### Minimum optical phonon frequency, maximum zone-centre phonon frequency without LO shift, density and mean nearest-neighbour distance across a set of crystals of space group R-3m that contain oxygen

Using MACE 0.3.16 at the MACE-MPA-0 level, we computed the minimum optical phonon frequency, maximum zone-centre phonon frequency without LO shift, density and mean nearest-neighbour distance of 15 crystals of space group R-3m that contain oxygen. The table collects these results.

```
crystal     min. optical phonon at Γ (cm⁻¹)  max. phonon at Γ, no LO shift (cm⁻¹)  density (g/cm³)  mean nearest-neighbour distance (Å)
Ca2Ga2HgO6                             -201                                 729.1              4.6                                 1.93
LuCuO2                                  105                                 624.5              7.7                                 1.94
Mg4CuO5                                 -59                                 617.6              4.1                                 2.13
Li3NbGa3O8                               68                                 599.4              4.8                                 2.08
Mg4MnO5                                 107                                 553.5              3.8                                 2.15
FeRuBi2O6                              -211                                 551.2              8.2                                 2.09
MgPd4O8                                -115                                 514.1              5.7                                 2.07
NaScO2                                  155                                 507.6              3.4                                 2.23
Hf5CO4                                   53                                 501.1             13.6                                 2.25
MgCuO2                                  151                                 481.6              5.1                                 2.12
In3AgO2                                 -69                                 464.7              6.1                                 2.17
MgCu4O5                                -166                                 464.5              6.2                                 2.12
SrCaO2                                  131                                 428.7              4.2                                 2.49
In2CO                                  -146                                 399.1              7.6                                 2.39
Sn4C3O                                 -138                                 363.4              7.8                                 2.33
```

The mean nearest-neighbour distance is largest for SrCaO2, at 2.49 Å, and smallest for Ca2Ga2HgO6, at 1.93 Å. Compare the mean nearest-neighbour distance with the maximum zone-centre phonon frequency without LO shift: where the first is larger, the second is usually lower.

Mg4CuO5 and MgPd4O8 go against this. The mean nearest-neighbour distance is larger for Mg4CuO5 (2.13 Å) than for MgPd4O8 (2.07 Å), whereas the maximum zone-centre phonon frequency without LO shift of Mg4CuO5, 617.6 cm⁻¹, is higher than that of MgPd4O8, 514.1 cm⁻¹. Compare also NaScO2 with MgCu4O5. With 2.23 Å against 2.12 Å, NaScO2 has the larger mean nearest-neighbour distance, while its maximum zone-centre phonon frequency without LO shift is higher: 507.6 cm⁻¹ for NaScO2 and 464.5 cm⁻¹ for MgCu4O5. Before using a structure, check its phonon table. Any negative frequency there is an imaginary frequency, so the structure would not be stable in the form shown.